Change in volume per atom and distance to the site's neighbours for a set of point defects in crystals that contain sulfur

PBE+D3(BJ) calculations in GPAW 26.7.0 give the change in volume per atom and distance to the site's neighbours of the 7 point defects in crystals that contain sulfur listed here.

```
crystal   crystal structure                                                                defect  change in volume (%)  mean distance to neighbours (Å)
Sb2S3                  R-3m  Bi-doped, +1.5% biaxial strain in the (0001) plane, cell of 35 atoms                 0.838                           3.0125
WMo3TeS7               P3m1                                            Sb-doped, cell of 36 atoms                 2.057                           2.8147
ZrMoS4                 Pmma                                                              12.5% Br                 3.308                           2.6623
HfSeS                  P3m1                                                                25% Cl                -2.124                           2.6442
WMoSe2S2               P3m1                                            In-doped, cell of 24 atoms                 3.169                           2.6140
In2SeS                P-6m2                                            As-doped, cell of 32 atoms                -0.250                           2.5800
NbWS4                 P-3m1                                                                25% In                 2.816                           2.5778
```

At 3.308 %, the change in volume per atom of ZrMoS4 with 12.5% Br is the largest in the table. At -2.124 %, that of HfSeS with 25% Cl is the smallest. Sorting by distance to the site's neighbours leaves the change in volume per atom without any clear pattern. The 3 crystals that contain molybdenum have a mean change in volume per atom of 2.845 %, the others one of 0.320 %.